### Comparing bulk modulus and elastic constant C33 across crystals of space group P4/mmm that contain carbon

We calculated bulk modulus and elastic constant C33 for 19 crystals of space group P4/mmm that contain carbon. The method was PET-OMat-S and the program was UPET. The results are collected in the table below.

| crystal | bulk modulus (GPa) | C33 (GPa) |
|---|---|---|
| Ta3NbC4 | 308.90 | 639.1 |
| ZrWC2 | 273.26 | 638.1 |
| TiTaC2 | 281.00 | 601.2 |
| TiVC2 | 279.84 | 587.6 |
| TiNbC2 | 268.08 | 561.3 |
| ZrCrCN | 211.66 | 548.1 |
| CrMoC2 | 246.53 | 539.5 |
| ZrTaCN | 272.30 | 518.7 |
| HfCrC2 | 231.59 | 491.8 |
| NbCrC2 | 209.80 | 470.0 |
| HfVSiC | 145.69 | 454.1 |
| Mn2Cr2C | 185.95 | 424.3 |
| Mn2FeSiC | 219.31 | 423.7 |
| Mn6AlAuC2 | 148.57 | 295.5 |
| Mn6ZnGeC2 | 137.33 | 261.6 |
| Mn6Co2CN | 111.45 | 233.9 |
| Mn6AlNiC2 | 108.54 | 233.9 |
| Sc6AlGaC2 | 97.95 | 214.1 |
| Mn6Cd2CN | 89.65 | 110.8 |

Ta3NbC4 has the highest bulk modulus in the table, 308.90 GPa. At the other end, Mn6Cd2CN has the lowest bulk modulus, 89.65 GPa. For most crystals here, the bulk modulus and the elastic constant C33 change in the same direction. A higher bulk modulus usually comes with a higher elastic constant C33.

ZrTaCN and ZrCrCN go against this tendency. ZrTaCN has the higher bulk modulus of the two (272.30 GPa and 211.66 GPa), but its elastic constant C33 of 518.7 GPa is lower than that of ZrCrCN, which is 548.1 GPa. For the bulk modulus, a mean of 287.40 GPa holds for the 3 crystals that contain tantalum, and a mean of 185.32 GPa for the others.